Basal-plane product of resistivity and mean free path and shear modulus in a set of crystals that contain titanium

Listed below are 14 crystals that contain titanium together with their basal-plane product of resistivity and mean free path and shear modulus, as obtained from calculations with r2SCAN in the unnamed code.

| crystal | structure | basal-plane product of resistivity and mean free path (×10⁻¹⁶ Ω m²) | shear modulus (GPa) |
|---|---|---|---|
| TiH2 | I4/mmm | 16.59 | 24.27 |
| TiPtRuSi2 | I-4m2 | 15.78 | 73.85 |
| TiAlIr | I4mm | 15.58 | 85.10 |
| Ti2TaRu3 | P4/mmm | 14.18 | 109.26 |
| TiWN | I4_1md | 13.66 | 135.12 |
| Hf2TiC2N | P3m1 | 12.77 | 196.14 |
| TiNb2CN2 | P-6m2 | 8.41 | 159.13 |
| TiAl2Rh | P-6m2 | 8.28 | 77.78 |
| Ti2AsC | R-3m | 8.21 | 87.14 |
| TiCuAg | P3m1 | 7.90 | 25.87 |
| TiNbCN | P4/mmm | 7.26 | 200.01 |
| TiTaAlRu | P4mm | 6.96 | 63.36 |
| Ti2CO | R-3m | 6.82 | 145.77 |
| HfTiB2 | P4/mmm | 6.69 | 88.60 |

- The crystals TiH2 and HfTiB2 mark the two ends of the range in basal-plane product of resistivity and mean free path, with 16.59 ×10⁻¹⁶ Ω m² and 6.69 ×10⁻¹⁶ Ω m², respectively.
- No clear relation between shear modulus and basal-plane product of resistivity and mean free path can be seen in this table.
- Although the shear modulus of Hf2TiC2N (196.14 GPa) is close to that of TiNbCN (200.01 GPa), the two differ clearly in basal-plane product of resistivity and mean free path, with 12.77 ×10⁻¹⁶ Ω m² against 7.26 ×10⁻¹⁶ Ω m².

The results say nothing about whether every crystal listed can be produced. Some of them are known only from calculations.